The density of states near the Fermi level and work function given below for 9 films that contain phosphorus come from calculations with LDA in VASP 6.6.1. The geometries used here come from earlier relaxations with PBEsol.

\begin{tabular}{lrrrr}
\hline
crystal & crystal structure & film & DOS within 0.2 eV of the Fermi level (states/eV per atom) & work function (eV) \\
\hline
MoP(11-20) & WC type & 4.8 Å & 0.414 & 4.95 \\
NbPSe(001) & Immm & 6.2 Å & 0.537 & 5.14 \\
HfCu2P2(0001) & P-3m1 & 12.2 Å & 0.173 & 4.80 \\
TaNbAsP(100) & Imm2 & 10.1 Å & 0.510 & 4.93 \\
Ta2Nb2PN3(10-10) & – & 10 Å, P at the surface & 0.470 & 5.16 \\
MoP2(100) & C2/m & 14.7 Å & 0.344 & 4.83 \\
LaRu2P2(101) & I4/mmm & 7.5 Å & 0.789 & 4.90 \\
Nb2AsP(010) & Imm2 & 5.1 Å & 0.919 & 4.65 \\
TaP(11-20) & WC type & 11.5 Å & 0.450 & 4.44 \\
\hline
\end{tabular}

The density of states near the Fermi level does not follow the work function in any evident way here. Of all the crystals listed, Ta2Nb2PN3(10-10) has the largest work function (5.16 eV) and TaP(11-20) the smallest (4.44 eV).